Calculations with LDA in SIESTA 5.4.2 supply the density, mean nearest-neighbour distance and formation energy of 14 crystals that contain vanadium, and these values make up the table below.

```json
[
  {"crystal": "Ta3VSi4 (Pmm2)", "density (g/cm³)": 10.002, "mean nearest-neighbour distance (Å)": 2.5663, "formation energy (eV/atom)": -0.3463},
  {"crystal": "VMnPN (Cc)", "density (g/cm³)": 5.939, "mean nearest-neighbour distance (Å)": 1.9756, "formation energy (eV/atom)": -0.8594},
  {"crystal": "VW2CN2 (Amm2)", "density (g/cm³)": 13.338, "mean nearest-neighbour distance (Å)": 2.1230, "formation energy (eV/atom)": -0.8602},
  {"crystal": "VAg4O4 (I-4)", "density (g/cm³)": 7.276, "mean nearest-neighbour distance (Å)": 1.9388, "formation energy (eV/atom)": -1.1323},
  {"crystal": "VRh (P4/mmm)", "density (g/cm³)": 9.871, "mean nearest-neighbour distance (Å)": 2.6137, "formation energy (eV/atom)": -0.3801},
  {"crystal": "TaV3C4 (P-6m2)", "density (g/cm³)": 7.270, "mean nearest-neighbour distance (Å)": 1.9967, "formation energy (eV/atom)": -0.3811},
  {"crystal": "VPt3Se8 (P2/m)", "density (g/cm³)": 8.787, "mean nearest-neighbour distance (Å)": 2.5110, "formation energy (eV/atom)": -0.3885},
  {"crystal": "Nb2VCN2 (P-6m2)", "density (g/cm³)": 7.651, "mean nearest-neighbour distance (Å)": 2.1421, "formation energy (eV/atom)": -1.2368},
  {"crystal": "Ti3VSi8 (C222)", "density (g/cm³)": 4.396, "mean nearest-neighbour distance (Å)": 2.4798, "formation energy (eV/atom)": -0.6584},
  {"crystal": "TaVGe4 (Pmc2_1)", "density (g/cm³)": 9.284, "mean nearest-neighbour distance (Å)": 2.5672, "formation energy (eV/atom)": -0.1839},
  {"crystal": "V2C (Fd-3m)", "density (g/cm³)": 5.962, "mean nearest-neighbour distance (Å)": 1.9888, "formation energy (eV/atom)": -0.4495},
  {"crystal": "ZrVC (R3m)", "density (g/cm³)": 6.425, "mean nearest-neighbour distance (Å)": 2.1034, "formation energy (eV/atom)": -0.4910},
  {"crystal": "VP (NiAs type)", "density (g/cm³)": 5.347, "mean nearest-neighbour distance (Å)": 2.3606, "formation energy (eV/atom)": -0.9349},
  {"crystal": "ZrV2 (cubic Laves)", "density (g/cm³)": 6.870, "mean nearest-neighbour distance (Å)": 2.6924, "formation energy (eV/atom)": 0.0326}
]
```

On the whole, crystals with a higher formation energy also have a larger mean nearest-neighbour distance. One exception is V2C. Its formation energy of −0.4495 eV/atom exceeds the −0.9349 eV/atom of VP, while its mean nearest-neighbour distance, at 1.9888 Å, is smaller than that of VP, at 2.3606 Å. VMnPN and Nb2VCN2 provide another counterexample. With −0.8594 eV/atom against −1.2368 eV/atom, VMnPN has the higher formation energy of the two, but its mean nearest-neighbour distance, 1.9756 Å, is smaller than the value of 2.1421 Å for Nb2VCN2.